This table covers 8 point defects in crystals that contain sulfur. It shows the gap between filled and empty levels and defect formation energy of each. The values were computed with PBE, using GPAW.

<table>
<tr><th>crystal</th><th>crystal structure</th><th>defect</th><th>gap between filled and empty levels (eV)</th><th>defect formation energy (eV)</th></tr>
<tr><td>Li3PSe2S2</td><td>Fmm2</td><td>Se-on-S antisite, cell of 32 atoms</td><td>2.179</td><td>0.35</td></tr>
<tr><td>ZnS</td><td>P6_3mc</td><td>S vacancy (site 1 of 2), +2.4% biaxial strain in the (0001) plane, cell of 31 atoms</td><td>1.558</td><td>3.64</td></tr>
<tr><td>Sb4Te3S3</td><td>–</td><td>S-on-Te antisite (site 1 of 3), sheet, cell of 20 atoms</td><td>0.872</td><td>-0.40</td></tr>
<tr><td>Zn4TeSeS2</td><td>Pm</td><td>Zn-on-Te antisite, cell of 32 atoms</td><td>0.700</td><td>2.84</td></tr>
<tr><td>TiPbSO2</td><td>P4mm</td><td>Ti-on-Pb antisite, cell of 30 atoms</td><td>0.000</td><td>-2.12</td></tr>
<tr><td>GeSn2Te2S</td><td>P3m1</td><td>Te-on-Sn antisite (3-fold site), cell of 24 atoms</td><td>0.000</td><td>1.52</td></tr>
<tr><td>GaInCu2S4</td><td>I-4</td><td>In vacancy, cell of 31 atoms</td><td>0.000</td><td>2.60</td></tr>
<tr><td>KInS2</td><td>R-3m</td><td>K vacancy, cell of 27 atoms</td><td>0.000</td><td>3.04</td></tr>
</table>

The gap between filled and empty levels and the defect formation energy seem unrelated in this set.

Each defect is neutral. Its energy assumes that atoms come from or go to the pure elements.